## Calculated formation energy and Poisson's ratio of crystals of space group Cm that contain selenium

I run PET-OMAD-S calculations in UPET for 16 crystals of space group Cm that contain selenium, and the table shows the resulting formation energy and Poisson's ratio.

| crystal | formation energy (eV/atom) | Poisson's ratio |
|---|---|---|
| HfCu2HgSeS3 | -0.606 | 0.414 |
| Mg4Te2SeS | -1.044 | 0.360 |
| Cd5SeS4 | -0.617 | 0.376 |
| Mg2Cd2SeS3 | -0.982 | 0.373 |
| SnPb4Te2Se3 | -0.442 | 0.310 |
| Li2HgSnSe3S | -0.689 | 0.336 |
| TiSn3Te3SeS4 | -0.468 | 0.280 |
| Cu2HgGeTeSeS2 | -0.223 | 0.347 |
| Bi3SbTe3Se3 | -0.271 | 0.262 |
| Mg6Se5S | -1.250 | 0.382 |
| MgCd7Te5Se3 | -0.508 | 0.361 |
| In3Ag3TeSe5 | -0.295 | 0.324 |
| ZnCdHgSe3 | -0.471 | 0.349 |
| Zn5CdTe3Se3 | -0.506 | 0.311 |
| Cd6HgTe6Se | -0.364 | 0.355 |
| ZnCd4SeS4 | -0.645 | 0.358 |

Crystals with a higher Poisson's ratio mostly have a lower formation energy, though not without exception. Compare HfCu2HgSeS3 with Mg4Te2SeS. The Poisson's ratio is 0.414 for HfCu2HgSeS3 and 0.360 for Mg4Te2SeS. The formation energy is -0.606 eV/atom and -1.044 eV/atom. So HfCu2HgSeS3 has the higher Poisson's ratio and yet the higher formation energy. I find the same kind of exception when I compare Cu2HgGeTeSeS2 with TiSn3Te3SeS4. With 0.347 against 0.280, Cu2HgGeTeSeS2 has the higher Poisson's ratio, and still its formation energy is higher: -0.223 eV/atom, where TiSn3Te3SeS4 gives -0.468 eV/atom. Averaged over the crystals that contain magnesium, 4 in all, the formation energy is -0.946 eV/atom. For the rest it is -0.466 eV/atom.